**Calculated gap between filled and empty levels and defect formation energy of point defects in crystals that contain chromium**

Using VASP at the PBE level, we calculated the gap between filled and empty levels and defect formation energy of 9 point defects in crystals that contain chromium. The table summarizes the results.

| crystal | crystal structure | defect | gap between filled and empty levels (eV) | defect formation energy (eV) |
|---|---|---|---|---|
| V2Cr2O7 | C2/m | V-on-Cr antisite, cell of 33 atoms | 0.089 | -0.749 |
| CrAuO2 | R-3m | Cr-on-Au antisite, cell of 28 atoms | 0.124 | -0.717 |
| LiCrSeS | R3m | Li interstitial, cell of 29 atoms | 0.000 | -0.038 |
| ZnCr2Se4 | spinel | Zn vacancy, cell of 27 atoms | 0.000 | 1.585 |
| MnCr2S4 | spinel | Mn vacancy, cell of 27 atoms | 0.000 | 1.585 |
| Cs2CrAgCl6 | P-3m1 | Cl vacancy, cell of 29 atoms | 0.462 | 2.097 |
| ZnCr2O4 | I4_1/amd | O interstitial, cell of 29 atoms | 1.253 | 2.276 |
| NaLiCr2O4 | P-1 | H interstitial, cell of 33 atoms | 0.071 | 2.333 |
| CrF3 | R-3c | F vacancy, cell of 31 atoms | 0.000 | 4.486 |

The defect formation energy and the gap between filled and empty levels show no clear relation in this table. All defects are neutral, and their energies refer to atoms exchanged with the pure elements.